The following table gives calculated values for the mean nearest-neighbour distance, density of states near the Fermi level, work function and surface energy of 8 films with (001) faces that contain nitrogen. All values come from PBE calculations performed in the unnamed code.

| crystal | crystal structure | film | mean nearest-neighbour distance (Å) | DOS within 0.2 eV of the Fermi level (states/eV per atom) | work function (eV) | surface energy (J/m²) |
|---|---|---|---|---|---|---|
| ZrHfN2(001) | Pmmn | 16.5 Å | 2.26 | 0.338 | 3.4 | 2.008 |
| HfN(001) | rock salt | 18.2 Å | 2.24 | 0.307 | 2.3 | 1.420 |
| Hf2TiCN2(001) | I4/mmm | 6.9 Å | 2.18 | 0.313 | 2.3 | 1.014 |
| HfTiN2(001) | Pmmn | 5.3 Å | 2.14 | 0.409 | 3.8 | 2.208 |
| HfVN2(001) | Pmmn | 15.3 Å | 2.13 | 0.520 | 3.7 | 2.313 |
| Ti6CN5(001) | Cmmm | 19.2 Å | 2.10 | 0.384 | 2.9 | 1.142 |
| TiN(001) | rock salt | 8.5 Å | 2.04 | 0.535 | 2.8 | 1.299 |
| Ti2N(001) | rutile | 9.1 Å | 2.02 | 0.911 | 3.2 | 2.684 |

A higher surface energy is usually accompanied by a larger work function in this table. An exception is HfN(001) compared with Ti6CN5(001). Its surface energy is higher: 1.420 J/m² versus 1.142 J/m². Its work function is smaller: 2.3 eV versus 2.9 eV.